## Crystals of space group Cm compared by volume per atom, formation energy and density

We calculated the volume per atom, formation energy and density of 16 crystals of space group Cm with SevenNet-l3i5, running the calculations in SevenNet 0.13.0. The table gathers the results. One column needs no calculation at all: the mean atomic mass comes straight from the formula.

```
crystal         volume per atom (Å³)  formation energy (eV/atom)  mean atomic mass (u)  density (g/cm³)
Hf2TiNbO8                     13.483                     -3.1190                 52.15            6.422
ScAl2GaO6                     10.279                     -2.7591                 26.46            4.275
Mg2Ti3SnO10                   12.151                     -2.7014                 29.43            4.022
La4SeS3O4                     19.986                     -2.6509                 66.23            5.503
Ba3PbS2O10                    18.187                     -2.1303                 52.71            4.812
Zn3CdO4                       13.480                     -1.3102                 46.57            5.737
Sn4Se5S3                      27.015                     -0.3434                 80.49            4.947
Cd2Hg3Te3Se2                  34.193                     -0.3184                136.73            6.640
Ga2InAs3                      25.699                     -0.3012                 79.84            5.159
Al2Ga2InSb2As3                27.266                     -0.2758                 77.65            4.729
In4As3P                       28.813                     -0.2389                 89.38            5.151
AlGaIn3P3N2                   18.983                     -0.2090                 56.21            4.917
GaNiAgPd                      14.897                     -0.1379                 85.68            9.550
CoRu3Mo2                      14.142                      0.0226                 92.34           10.843
Si2GeSn                       25.008                      0.1536                 61.88            4.109
Ge7C                          20.588                      0.2684                 65.05            5.247
```

For volume per atom, the table runs from 10.279 Å³ for ScAl2GaO6 up to 34.193 Å³ for Cd2Hg3Te3Se2. A crystal with a larger volume per atom will, more often than not, also have a higher mean atomic mass. Not every pair follows this rule. Si2GeSn has a larger volume per atom than CoRu3Mo2 (25.008 Å³ against 14.142 Å³), yet its mean atomic mass is lower: 61.88 u against 92.34 u. A second case worth looking at involves Ge7C and GaNiAgPd. Here Ge7C has the larger volume per atom, with 20.588 Å³ against 14.897 Å³ for GaNiAgPd. Its mean atomic mass, however, is lower, at 65.05 u compared with 85.68 u for GaNiAgPd. A mean volume per atom of 14.594 Å³ for the 6 crystals that contain oxygen stands against 23.660 Å³ for all the others.